**Crystals of space group R-3m: degree of spin polarisation near the Fermi level, density of states near the Fermi level and maximum atomic spin moment**

I ran AM05 calculations in SIESTA for 6 crystals of space group R-3m. The table gives the resulting degree of spin polarisation near the Fermi level, density of states near the Fermi level and maximum atomic spin moment for each of them. I took crystal structures that had already been relaxed with r2SCAN.

```
crystal	degree of spin polarisation (%)	DOS within 0.2 eV of the Fermi level (states/eV per atom)	max. spin moment of an atom (μB)
AlRuBi2O6	80.70	0.34	0.7
Co3Au3Sn2	59.32	1.00	1.7
CrAl2FeCo4	92.28	0.64	2.7
Al2FeCo4Mo	0.23	0.75	2.8
Al2FeCo4W	28.70	0.96	2.8
MnPdO2	15.39	0.54	3.1
```

The largest maximum atomic spin moment in the table belongs to MnPdO2 (3.1 μB), the smallest to AlRuBi2O6 (0.7 μB). Crystals with a larger maximum atomic spin moment mostly have a lower degree of spin polarisation near the Fermi level. Among the exceptions I count CrAl2FeCo4 and AlRuBi2O6. Here the crystal with the larger maximum atomic spin moment, CrAl2FeCo4 (2.7 μB against 0.7 μB), has the higher degree of spin polarisation near the Fermi level (92.28 % against 80.70 %). Among the 3 crystals that contain iron, the maximum atomic spin moment averages 2.8 μB. The remaining crystals average 1.8 μB.